Band gap and volume per atom of crystals that contain aluminium

This page collects 9 crystals that contain aluminium together with their band gap and volume per atom, which we calculated with PBE using Quantum ESPRESSO 7.5. The mean atomic mass is not a result of the calculations but follows directly from the chemical formula.

| crystal | structure | band gap (eV) | mean atomic mass (u) | volume per atom (Å³) |
|---|---|---|---|---|
| TiAlNi6 | P4/mmm | 0.0 | 53 | 11.517 |
| YAl2InO6 | Imm2 | 2.4 | 35 | 10.375 |
| AlB3N4 | P-43m | 3.6 | 14 | 7.081 |
| Al2Ga2InAs2P3 | Cm | 1.2 | 55 | 22.925 |
| TiAl2Cu | Imm2 | 0.0 | 41 | 15.092 |
| ScAl2InN4 | P3m1 | 1.6 | 34 | 12.914 |
| LaLuAl2O6 | P-3m1 | 3.4 | 46 | 12.465 |
| Al5CuW2 | P4/mmm | 0.0 | 71 | 14.751 |
| AlAg | P2/m | 0.0 | 67 | 17.026 |

As a rule of thumb for this table, a larger band gap goes along with a lower mean atomic mass, though not in every case. Al2Ga2InAs2P3 and TiAl2Cu break the pattern: Al2Ga2InAs2P3 has the larger band gap of the two (1.2 eV versus 0.0 eV), and still its mean atomic mass (55 u) is higher than that of TiAl2Cu (41 u).

As is common for PBE, the calculated band gaps are usually below the measured ones. PBE usually gives volumes slightly larger than measured, and so densities that are slightly too low.